We calculate the formation energy and lattice parameter c of 7 crystals with the wurtzite structure that contain nitrogen with PBE, using GPAW 26.7.0, and collect the results below.

```json
[
  {"crystal": "BN", "formation energy (eV/atom)": -1.16, "c (Å)": 4.2223},
  {"crystal": "AlN", "formation energy (eV/atom)": -1.34, "c (Å)": 5.0302},
  {"crystal": "HfN", "formation energy (eV/atom)": -1.22, "c (Å)": 5.6761},
  {"crystal": "InN", "formation energy (eV/atom)": 0.10, "c (Å)": 5.7769},
  {"crystal": "NbN", "formation energy (eV/atom)": -0.78, "c (Å)": 5.9955},
  {"crystal": "TaN", "formation energy (eV/atom)": -0.74, "c (Å)": 6.1126},
  {"crystal": "WN", "formation energy (eV/atom)": -0.07, "c (Å)": 6.4436}
]
```

In general, where the formation energy is higher, the lattice parameter c is larger too. The trend fails for InN against TaN: InN leads in formation energy (0.10 eV/atom against -0.74 eV/atom), but its lattice parameter c is smaller (5.7769 Å against 6.1126 Å). The formation energy ranges from -1.34 eV/atom for AlN up to 0.10 eV/atom for InN.